The table lists minimum direct gap and mean nearest-neighbour distance for 19 crystals that contain arsenic, calculated with AM05 in SIESTA 5.4.2. The atomic mass column is taken from the formula and was not calculated.

```json
[
  {"crystal": "CdAs2 (I4_122)", "minimum direct gap (eV)": 0.97, "mean nearest-neighbour distance (Å)": 2.5436, "mean atomic mass (u)": 87},
  {"crystal": "In5AsP4 (Cm)", "minimum direct gap (eV)": 0.42, "mean nearest-neighbour distance (Å)": 2.5722, "mean atomic mass (u)": 77},
  {"crystal": "GaSb2AsP2 (Cm)", "minimum direct gap (eV)": 0.52, "mean nearest-neighbour distance (Å)": 2.4976, "mean atomic mass (u)": 75},
  {"crystal": "AlInAs2 (R3m)", "minimum direct gap (eV)": 0.58, "mean nearest-neighbour distance (Å)": 2.5151, "mean atomic mass (u)": 73},
  {"crystal": "AlGa2As3 (Cm)", "minimum direct gap (eV)": 0.68, "mean nearest-neighbour distance (Å)": 2.4704, "mean atomic mass (u)": 65},
  {"crystal": "Ga4InAs2P3 (R3m)", "minimum direct gap (eV)": 0.73, "mean nearest-neighbour distance (Å)": 2.4089, "mean atomic mass (u)": 64},
  {"crystal": "Ga5AsP4 (I-4m2)", "minimum direct gap (eV)": 1.48, "mean nearest-neighbour distance (Å)": 2.3842, "mean atomic mass (u)": 55},
  {"crystal": "Ga5AsP4 (R3m)", "minimum direct gap (eV)": 1.32, "mean nearest-neighbour distance (Å)": 2.3796, "mean atomic mass (u)": 55},
  {"crystal": "CsMg4As2P (P4/mmm)", "minimum direct gap (eV)": 1.43, "mean nearest-neighbour distance (Å)": 2.8018, "mean atomic mass (u)": 51},
  {"crystal": "AlAs (wurtzite)", "minimum direct gap (eV)": 1.80, "mean nearest-neighbour distance (Å)": 2.4722, "mean atomic mass (u)": 51},
  {"crystal": "LiZnAs (half-Heusler)", "minimum direct gap (eV)": 0.68, "mean nearest-neighbour distance (Å)": 2.5677, "mean atomic mass (u)": 49},
  {"crystal": "Li3LaAsP (P3m1)", "minimum direct gap (eV)": 0.78, "mean nearest-neighbour distance (Å)": 2.6582, "mean atomic mass (u)": 44},
  {"crystal": "Al3As2P (P3m1)", "minimum direct gap (eV)": 2.18, "mean nearest-neighbour distance (Å)": 2.4243, "mean atomic mass (u)": 44},
  {"crystal": "Ca3AsCl3 (Pm-3m)", "minimum direct gap (eV)": 1.83, "mean nearest-neighbour distance (Å)": 2.8551, "mean atomic mass (u)": 43},
  {"crystal": "As2O3 (P-3m1)", "minimum direct gap (eV)": 1.52, "mean nearest-neighbour distance (Å)": 2.1622, "mean atomic mass (u)": 40},
  {"crystal": "Li2BiAsO6 (R3)", "minimum direct gap (eV)": 1.41, "mean nearest-neighbour distance (Å)": 1.9541, "mean atomic mass (u)": 39},
  {"crystal": "Mg3AsP (Cmme)", "minimum direct gap (eV)": 0.58, "mean nearest-neighbour distance (Å)": 2.6306, "mean atomic mass (u)": 36},
  {"crystal": "Mg4AsNCl2 (I-4m2)", "minimum direct gap (eV)": 1.30, "mean nearest-neighbour distance (Å)": 2.3762, "mean atomic mass (u)": 32},
  {"crystal": "Li6AsP (P-6m2)", "minimum direct gap (eV)": 1.93, "mean nearest-neighbour distance (Å)": 2.5099, "mean atomic mass (u)": 18}
]
```

Of all entries, Ca3AsCl3 has the largest mean nearest-neighbour distance at 2.8551 Å, while Li2BiAsO6 has the smallest at 1.9541 Å. This table shows no consistent relation between the minimum direct gap and the mean nearest-neighbour distance. For CsMg4As2P and Li2BiAsO6 the minimum direct gap is close, 1.43 eV against 1.41 eV, while the mean nearest-neighbour distance clearly differs, 2.8018 Å against 1.9541 Å.

Some of these crystals exist only on paper, and the calculations do not tell which of them can be made.